The table covers 15 crystals that contain bismuth. Its columns give the mean nearest-neighbour distance and band gap, as calculated with PBEsol in ABINIT 10.8.3.

| crystal | mean nearest-neighbour distance (Å) | band gap (eV) |
|---|---|---|
| CaPbBi2 (P4/mmm) | 3.4327 | 0.000 |
| K2AuBi (Cmcm) | 3.1282 | 0.910 |
| Tl2Bi2Te3Se (Cm) | 3.0899 | 0.199 |
| Ba2Mg4Bi3As (Cm) | 2.9514 | 0.477 |
| GeBi2Se4 (I-4m2) | 2.8219 | 0.000 |
| GeBi2S4 (I-4m2) | 2.7174 | 0.000 |
| InBiS3 (R3c) | 2.5997 | 1.313 |
| Ga2BiP (I-42d) | 2.4649 | 0.000 |
| LuBi2ClO4 (P4/mmm) | 2.3749 | 1.073 |
| NaSrHfBiO6 (F-43m) | 2.2135 | 1.597 |
| Sc2BiBrO4 (P4/mmm) | 2.1711 | 2.218 |
| GaBiN2 (P3m1) | 2.0547 | 0.000 |
| NaTiSnBiO6 (R3) | 2.0530 | 2.304 |
| NaTi2BiO6 (R3) | 1.9665 | 2.745 |
| B3BiO6 (C2) | 1.4509 | 3.855 |

Most crystals with a larger band gap show a smaller mean nearest-neighbour distance. K2AuBi and Ga2BiP are an exception. K2AuBi has the larger band gap (0.910 eV against 0.000 eV). Yet its mean nearest-neighbour distance is larger, at 3.1282 Å against 2.4649 Å. The mean band gap is 2.299 eV for the 6 crystals that contain oxygen. It is 0.322 eV for the rest.

Calculations with PBEsol usually underestimate band gaps compared with measurement.